Calculated band gaps, crystals that contain bismuth

The following table holds band gaps of 7 crystals that contain bismuth, as computed with PBE+D3 in Quantum ESPRESSO. We take structures that were relaxed beforehand with r2SCAN, not with the method of these calculations. The column of mean atomic mass comes from the chemical formula alone.

```
crystal	structure	mean atomic mass (u)	band gap (eV)
Bi2O3	P2_1/c	93.2	2.3
Cs5Sr2Bi3	I4/mmm	146.7	0.0
Rb5Sr2Bi3	I4/mmm	123.0	0.0
LaAl2BiO6	I-42m	49.8	2.6
LaAl2BiO6	P4/nbm	49.8	3.0
AlInBi2	Amm2	139.9	0.0
Na2BiSbO6	R3	47.3	1.8
```

We see a general tendency for a larger band gap to go with a lower mean atomic mass. Not every pair follows the pattern. For LaAl2BiO6 (I-42m) and Na2BiSbO6, the band gaps are 2.6 eV and 1.8 eV, so LaAl2BiO6 (I-42m) has the larger band gap, yet the mean atomic masses are 49.8 u and 47.3 u, and the mean atomic mass of LaAl2BiO6 (I-42m) is the higher one.